This table holds calculated volume per atom, minimum direct gap and density for 18 crystals that contain magnesium. The calculations were done in VASP 6.6.1 at the PBEsol level.

```
crystal,structure,volume per atom (Å³),minimum direct gap (eV),density (g/cm³)
Mg3PN,Pm-3m,14.3,1.700,2.74
Mg3SbP,Pmm2,25.0,0.267,2.99
Mg2CrSO8,Amm2,11.6,2.557,3.11
Mg2SiO4,Imma,9.7,4.603,3.46
Mg3TeSe2,P3m1,28.4,1.581,3.49
Mg2TeSe,R3m,29.6,1.655,3.58
MgTi2ZnO6,Cm,11.5,3.641,4.06
MgSnO2,Pmc2_1,16.9,1.146,4.30
Mg4TeSe3,Pm-3m,21.7,1.202,4.42
MgGeSb2,Pna2_1,31.2,0.371,4.53
Mg3HgTe4,R3m,33.7,0.685,4.83
Ca2Mg4Bi3P,P3m1,27.3,0.483,5.09
Mg4HfSnO8,C2/m,11.6,3.065,5.33
Y2MgO4,I4/mmm,11.8,3.085,5.36
MgCd2Se2S,P3m1,20.8,0.801,5.85
MgCdHgTe3,P3m1,34.1,0.293,5.85
MgCd3O4,P-4m2,15.1,0.174,5.85
Mg3Hf4SnO12,Im-3,11.8,3.987,7.74
```

The largest volume per atom in the table belongs to MgCdHgTe3, at 34.1 Å³. The smallest belongs to Mg2SiO4, at 9.7 Å³. In most cases, the crystals with a larger minimum direct gap are those with a smaller volume per atom. One exception is Mg2TeSe. Its minimum direct gap is larger than that of MgCd3O4 (1.655 eV against 0.174 eV), and still its volume per atom, at 29.6 Å³, is larger than that of MgCd3O4, at 15.1 Å³. Averaged over the 8 crystals that contain oxygen, the volume per atom is 12.5 Å³. The remaining crystals give a mean of 26.6 Å³.